### Crystals that contain tin and their calculated volume per atom, minimum direct gap and density

Listed below are the volume per atom, minimum direct gap and density of 9 crystals that contain tin. The values were calculated with VASP at the PBE level. Mean atomic masses were obtained from the formulae rather than from the calculations.

```
crystal     structure  volume per atom (Å³)  mean atomic mass (u)  minimum direct gap (eV)  density (g/cm³)
Hf2SnO6         P-3m1                11.056                 63.52                    3.049            9.540
CaZr2SnO6      P4/mmm                14.341                 43.72                    2.636            5.063
BaHf2SnO6       I-42m                14.361                 70.90                    2.796            8.198
ScNbSn2O6        Amm2                14.419                 47.13                    2.462            5.427
SrZr2SnO6      P4/mmm                14.544                 48.48                    2.846            5.535
BaZrSnPbO6       P4mm                14.722                 65.05                    2.501            7.337
Si2SnCO8           P3                15.294                 26.24                    2.672            2.849
BaSnO2           P4mm                19.468                 72.01                    1.396            6.142
Si5Ge6Sn           Cm                23.077                 57.91                    0.290            4.167
```

Crystals with a larger volume per atom tend to show a smaller minimum direct gap. This tendency is not followed by SrZr2SnO6 and CaZr2SnO6. Although the volume per atom of SrZr2SnO6 is larger (14.544 Å³ against 14.341 Å³), its minimum direct gap of 2.846 eV is larger than the 2.636 eV of CaZr2SnO6. Among the crystals listed, Si5Ge6Sn exhibits the largest volume per atom, at 23.077 Å³, while Hf2SnO6 exhibits the smallest, at 11.056 Å³.

It should be kept in mind that such calculations do not show whether every one of these crystals can be made. Some of them exist only on paper.